For 13 crystals of space group P3m1 the minimum direct gap, minimum optical phonon frequency, formation energy and elastic constant C11 were computed with PBEsol, using GPAW 26.7.0, and the results are listed below.

```
crystal	minimum direct gap (eV)	min. optical phonon at Γ (cm⁻¹)	formation energy (eV/atom)	C11 (GPa)
Al3As2P	2.09	65	-0.47	139.8
MgHgS2	0.80	46	-0.82	82.1
B3BiSbAs	0.54	70	0.45	226.5
Mg2ZnCdO4	0.92	54	-1.91	163.6
MgCd2AsP	0.17	73	-0.22	104.5
LuZnAgP2	0.75	84	-0.65	172.8
Zn2CdHgS4	0.70	29	-0.59	94.0
Zn3Hg3Se2S4	0.26	20	-0.45	87.9
SrHfS3	1.60	85	-1.65	114.2
Zn2Cd2Te3Se	0.16	24	-0.40	67.9
MgCd2Te2Se	0.86	27	-0.60	67.2
Al2CS	2.21	144	-0.44	221.8
CuAgI2	1.01	27	-0.30	50.2
```

On the whole, the elastic constant C11 rises along with the minimum optical phonon frequency: where the minimum optical phonon frequency is higher, the elastic constant C11 is usually higher too. An example that does not fit is MgCd2AsP against Mg2ZnCdO4: 73 cm⁻¹ against 54 cm⁻¹ in minimum optical phonon frequency, but 104.5 GPa against 163.6 GPa in elastic constant C11, so the elastic constant C11 of MgCd2AsP is lower. B3BiSbAs and SrHfS3 break the pattern as well. Although SrHfS3 has the higher minimum optical phonon frequency (85 cm⁻¹, compared with 70 cm⁻¹ for B3BiSbAs), its elastic constant C11 of 114.2 GPa is lower than the 226.5 GPa of B3BiSbAs. Splitting the table helps here: the 3 crystals that contain selenium average 74.3 GPa in elastic constant C11, the others 136.9 GPa. B3BiSbAs has the highest elastic constant C11, at 226.5 GPa, while CuAgI2 has the lowest, at 50.2 GPa.